Here are 12 crystals of space group P4/mmm with their elastic constant C13, elastic constant C12 and Young's modulus. Every value comes from an r2SCAN calculation run in GPAW 26.7.0.

```
crystal    C13 (GPa)  C12 (GPa)  Young's modulus (GPa)
RbKH2          -2.76      -3.23                  27.84
HfTaSi2        45.84     157.08                 173.47
GeSnS2         15.87      66.00                  90.74
RbTlH2          1.72       4.98                  26.17
HgCdTe2        33.72      40.95                  57.22
HfAl           84.77      78.39                 175.78
VIr           219.07     133.23                 325.15
TiIn           78.00      61.13                 159.08
GeSnTe2        -0.36      55.67                  82.35
MnGa2          51.86      -5.03                 144.05
CoRu2W        253.71     207.38                 430.22
CsZn4AsP2      20.79      15.12                  65.71
```

Of all the crystals here, CoRu2W has the highest elastic constant C13 (253.71 GPa) and RbKH2 the lowest (-2.76 GPa). Here Young's modulus and elastic constant C13 go hand in hand. Where the Young's modulus is higher, the elastic constant C13 is usually higher too. Not every crystal fits. GeSnS2 has a Young's modulus of 90.74 GPa and HgCdTe2 one of 57.22 GPa, so the Young's modulus of GeSnS2 is higher. Yet the elastic constant C13 of GeSnS2 is lower: 15.87 GPa against 33.72 GPa.